Density of states near the Fermi level and maximum shift of a host atom, point defects in crystals that contain tin

Density of states near the Fermi level and maximum shift of a host atom were calculated for 6 point defects in crystals that contain tin with LDA in GPAW and are collected below.

```json
[
  {"crystal": "SiGe10Sn", "crystal structure": "Pm", "defect": "Ge vacancy (site 7 of 10), cell of 23 atoms", "DOS within 0.4 eV of the Fermi level (states/eV per atom)": 0.200, "max. shift of a host atom (Å)": 1.7},
  {"crystal": "Ge8Sn3C", "crystal structure": "Pm", "defect": "C interstitial, cell of 25 atoms", "DOS within 0.4 eV of the Fermi level (states/eV per atom)": 0.197, "max. shift of a host atom (Å)": 1.3},
  {"crystal": "Ge3Sn", "crystal structure": "P3m1", "defect": "H interstitial, cell of 33 atoms", "DOS within 0.4 eV of the Fermi level (states/eV per atom)": 0.171, "max. shift of a host atom (Å)": 0.2},
  {"crystal": "SiGe7Sn4", "crystal structure": "P3m1", "defect": "Sn-on-Ge antisite (site 1 of 7), cell of 36 atoms", "DOS within 0.4 eV of the Fermi level (states/eV per atom)": 0.157, "max. shift of a host atom (Å)": 0.1},
  {"crystal": "Si2GeSn", "crystal structure": "P3m1", "defect": "Sn-on-Si antisite (next to 3 Ge and 1 Si), cell of 32 atoms", "DOS within 0.4 eV of the Fermi level (states/eV per atom)": 0.098, "max. shift of a host atom (Å)": 0.2},
  {"crystal": "SiGe6Sn", "crystal structure": "P3m1", "defect": "Ge-on-Sn antisite, cell of 32 atoms", "DOS within 0.4 eV of the Fermi level (states/eV per atom)": 0.077, "max. shift of a host atom (Å)": 0.1}
]
```

Crystals with a higher density of states near the Fermi level mostly have a larger maximum shift of a host atom as well. Exception: the Sn-on-Ge antisite in SiGe7Sn4 has the higher density of states near the Fermi level (0.157 states/eV per atom vs 0.098 states/eV per atom for the Sn-on-Si antisite in Si2GeSn), but its maximum shift of a host atom is smaller (0.1 Å vs 0.2 Å).